## Maximum gap near the Fermi level and maximum atomic spin moment for a set of point defects in crystals that contain iodine

The maximum gap near the Fermi level and maximum atomic spin moment of 9 point defects in crystals that contain iodine are given in the table below. None of these values is measured: each was calculated with PBE in GPAW. The crystal structures had already been relaxed with PBEsol before these calculations were done.

| crystal | crystal structure | defect | max. gap near the Fermi level (eV) | max. spin moment of an atom (μB) |
|---|---|---|---|---|
| GaCuI4 | I-4 | Ga vacancy, cell of 29 atoms | 1.30 | 0.1 |
| Cs2Ni3P2I2 | Fmm2 | 16.7% Cu | 0.71 | 0.1 |
| CsI3 | Pnma | Se-doped, cell of 32 atoms | 1.21 | 0.2 |
| CdI2 | – | 14.3% Al, sheet | 1.99 | 0.2 |
| CaH12I2O6 | P321 | Se-doped, cell of 42 atoms | 2.28 | 0.3 |
| RbPb2I5 | I4/mcm | 10% Se | 1.72 | 0.3 |
| NaI | rock salt | 12.5% Te | 2.94 | 0.3 |
| KNaI2 | R-3m | Te-doped, cell of 28 atoms | 2.80 | 0.3 |
| BaSrI2F2 | P2_1/m | S-doped, cell of 24 atoms | 2.54 | 0.3 |

In most cases a larger maximum gap near the Fermi level goes with a larger maximum atomic spin moment. The Ga vacancy in GaCuI4 and Se-doped CsI3 are a case where the tendency fails, since the Ga vacancy in GaCuI4 has the larger maximum gap near the Fermi level (1.30 eV compared with 1.21 eV) but a maximum atomic spin moment that is smaller (0.1 μB compared with 0.2 μB). Looking at the maximum gap near the Fermi level, the two ends of the range are NaI with 12.5% Te at 2.94 eV and Cs2Ni3P2I2 with 16.7% Cu at 0.71 eV.